Crystals that contain germanium and their minimum direct gaps

The table below lists the minimum direct gaps of 9 crystals that contain germanium, calculated with HLE17 in VASP 6.6.1. The structures themselves were relaxed with r2SCAN, not with the method used for the values. Mean atomic masses were taken from the formulas, not from the calculations.

```
crystal            mean atomic mass (u)  minimum direct gap (eV)
Ba6GeO8 (Fm-3m)                      68                    2.200
ZnCdGe2P4 (I-4)                      56                    1.333
Ba2ZrGeO6 (Fm-3m)                    53                    3.955
HfGeO4 (I4_1/a)                      53                    4.781
SiGe (P-3m1)                         50                    0.461
Sr6GeO8 (Fm-3m)                      48                    3.123
Zr2SiGeO8 (I-4m2)                    34                    4.989
Si11Ge (P3m1)                        32                    1.544
Ca6GeO8 (Fm-3m)                      29                    3.911
```

Zr2SiGeO8 has the largest minimum direct gap, 4.989 eV, and SiGe the smallest, 0.461 eV. There is no clear tendency between mean atomic mass and minimum direct gap among these crystals.